# Crystals of space group P-6m2 that contain nitrogen: densities of states near the Fermi level

In the following table I have gathered the densities of states near the Fermi level of 6 crystals of space group P-6m2 that contain nitrogen, which were obtained from PBE+D2 calculations carried out in Quantum ESPRESSO. Before these calculations, the structures of the crystals had been relaxed with a different method, PBE+D3(BJ). It should be said that the mean atomic mass does not come from the calculations but simply from the formula of each crystal.

```
crystal  mean atomic mass (u)  DOS within 0.2 eV of the Fermi level (states/eV per atom)
ScB3N4                   16.7                                                        0.1
MgSiN2                   20.1                                                        0.6
AlPN2                    21.5                                                        0.4
InB3N4                   25.4                                                        0.1
ZnSiN2                   30.4                                                        0.3
CdSiN2                   42.1                                                        0.5
```

The mean density of states near the Fermi level of the other crystals is 0.2 states/eV per atom, while the 3 that contain silicon reach a mean of 0.5 states/eV per atom. In this table, the density of states near the Fermi level and the mean atomic mass do not seem to be related in any clear way.